# Crystals that contain silver: volume per atom and Fermi velocity

Here are 9 crystals that contain silver, each with its volume per atom and Fermi velocity. The numbers come from calculations with PBEsol, run in GPAW 26.7.0.

| crystal | volume per atom (Å³) | mean Fermi velocity (×10⁵ m/s) |
|---|---|---|
| AgW (CsCl type) | 16.007 | 3.85 |
| AlAg (P3m1) | 16.364 | 7.98 |
| LiAgPd2 (Heusler) | 14.741 | 3.31 |
| AgSe3 (P4/mmm) | 21.271 | 10.93 |
| Cd2AgSn (F-43m) | 21.324 | 10.42 |
| Co3Ag (P-6m2) | 12.136 | 2.85 |
| Li2AgSn (F-43m) | 17.084 | 10.21 |
| AgRu (CsCl type) | 14.932 | 3.75 |
| ZnAgPt2 (P4/mmm) | 14.852 | 9.27 |

Of all the crystals here, AgSe3 has the highest Fermi velocity, at 10.93 ×10⁵ m/s. Co3Ag has the lowest, at 2.85 ×10⁵ m/s. Look down the table, and a pattern appears. A larger volume per atom generally goes with a higher Fermi velocity. The tendency does not hold for AgW and ZnAgPt2. Of the two, AgW has the larger volume per atom, at 16.007 Å³ compared with 14.852 Å³. But its Fermi velocity of 3.85 ×10⁵ m/s is lower than the 9.27 ×10⁵ m/s of ZnAgPt2. By volume per atom, AgRu and ZnAgPt2 are close to twins, at 14.932 Å³ and 14.852 Å³. By Fermi velocity, they are clearly apart, at 3.75 ×10⁵ m/s and 9.27 ×10⁵ m/s.